Elastic constant C33 and density of crystals that contain tantalum

Each row gives the elastic constant C33 and density of one of 9 crystals that contain tantalum, as calculated with SevenNet-0 in SevenNet 0.13.0.

| crystal | C33 (GPa) | density (g/cm³) |
|---|---|---|
| Ta2SeC (P-6m2) | 503 | 12.628 |
| YTaSiGeO8 (I-4m2) | 420 | 5.827 |
| TaFe8W3 (P3m1) | 376 | 13.208 |
| Ba2TiTaO6 (P4/mmm) | 234 | 7.245 |
| Ti2Ta2Co5Ni (P4/mmm) | 214 | 10.222 |
| TaAl2Ru (I-4m2) | 211 | 9.028 |
| K2Li2Ta3NbO12 (R3) | 195 | 5.959 |
| TaMnZnAl9 (P-6m2) | 95 | 4.612 |
| Li2TaNbSe6 (R3) | 62 | 5.565 |

The highest density in the table belongs to TaFe8W3 (13.208 g/cm³), the lowest to TaMnZnAl9 (4.612 g/cm³). The tendency is clear but not strict: a higher density usually means a higher elastic constant C33. Ti2Ta2Co5Ni and YTaSiGeO8 do not fit. The density is higher for Ti2Ta2Co5Ni (10.222 g/cm³ against 5.827 g/cm³), while the elastic constant C33 of Ti2Ta2Co5Ni is lower (214 GPa against 420 GPa). The mean density is 6.344 g/cm³ among the 3 crystals that contain oxygen and 9.210 g/cm³ among the rest. The list may include crystals that cannot be made. Such calculations do not decide this, and some entries exist only on paper.